This table gives work function and density of states near the Fermi level for 10 films that contain niobium, all values calculated with optB88-vdW in SIESTA 5.4.2. Before these calculations, the structures were relaxed with PBEsol.

| crystal | crystal structure | film | work function (eV) | DOS within 0.2 eV of the Fermi level (states/eV per atom) |
|---|---|---|---|---|
| NbWSi3Ge(010) | Amm2 | 9.2 Å | 4.221 | 0.6 |
| Ta2NbGe6(001) | C222 | 20.3 Å | 4.369 | 0.6 |
| Ta2NbN3(10-10) | P-62m | 4.5 Å | 4.519 | 1.0 |
| NbRuO4(100) | Cmmm | 9.7 Å | 4.999 | 0.8 |
| NbNiSi(110) | half-Heusler | 9.9 Å | 4.429 | 0.5 |
| NbWO4(010) | Cmmm | 10.6 Å | 4.748 | 0.5 |
| HfNbN2(001) | Pmmn | 15.8 Å | 3.186 | 0.3 |
| Nb2Te3(100) | C2/m | 18.6 Å | 4.677 | 0.6 |
| TiNbRu2(110) | Heusler | 4.4 Å | 4.126 | 0.9 |
| TaNbAsP(010) | Imm2 | 6.8 Å | 4.577 | 0.6 |

Ta2NbN3(10-10) has the highest density of states near the Fermi level in the table, at 1.0 states/eV per atom, and HfNbN2(001) the lowest, at 0.3 states/eV per atom. Density of states near the Fermi level and work function are not clearly related in these crystals.